Longitudinal speed of sound, Poisson's ratio and density for crystals of space group P-4m2

UPET calculations with PET-MAD-S 1.6 give the longitudinal speed of sound, Poisson's ratio and density listed here for 9 crystals of space group P-4m2.

| crystal | longitudinal speed of sound (km/s) | Poisson's ratio | density (g/cm³) |
|---|---|---|---|
| AlIrMo6 | 5.613 | 0.2689 | 10.8 |
| Hg2SeS | 2.980 | 0.3782 | 7.6 |
| GaInN2 | 6.317 | 0.2926 | 6.6 |
| Ca3Hf3Si2C2 | 5.447 | 0.2150 | 6.3 |
| InAlN2 | 7.291 | 0.2792 | 5.5 |
| CuAgBr2 | 2.903 | 0.4591 | 5.3 |
| MgZnCd2Te4 | 3.397 | 0.3287 | 5.2 |
| SiSn3 | 3.899 | 0.2902 | 5.1 |
| SiGeC6 | 11.941 | 0.1584 | 4.3 |

Here the density says little about the Poisson's ratio. The highest density belongs to AlIrMo6 (10.8 g/cm³), the lowest to SiGeC6 (4.3 g/cm³). The density barely separates CuAgBr2 from MgZnCd2Te4 (5.3 g/cm³, 5.2 g/cm³). The Poisson's ratio does: 0.4591 for CuAgBr2, 0.3287 for MgZnCd2Te4.